Computed volume per atom, degree of spin polarisation near the Fermi level and maximum atomic spin moment for crystals that contain fluorine

What the table holds is the volume per atom, degree of spin polarisation near the Fermi level and maximum atomic spin moment of 7 crystals that contain fluorine, and every value comes from a PBEsol calculation run in the unnamed plane-wave code.

```
crystal,structure,volume per atom (Å³),degree of spin polarisation (%),max. spin moment of an atom (μB)
ZrCoF6,Fm-3m,16.147,100.0,2.6
ZrCuF6,Fm-3m,16.058,100.0,0.8
In2CoF4,I4/mmm,16.056,100.0,2.5
CuMoF6,R-3,13.221,100.0,0.8
CaNiF3,cubic perovskite,13.208,80.1,1.1
VGeN2F2,Pm,11.582,83.8,0.7
VNF,Cmmm,10.447,86.2,1.0
```

As a rough rule in this table, a higher degree of spin polarisation near the Fermi level goes along with a larger volume per atom, with some exceptions. One exception is VNF against CaNiF3: VNF has the higher degree of spin polarisation near the Fermi level (86.2 % against 80.1 %), yet its volume per atom is smaller, 10.447 Å³ against 13.208 Å³. If we look down the volume per atom column, ZrCoF6 has the largest volume per atom, 16.147 Å³, while VNF has the smallest volume per atom, 10.447 Å³.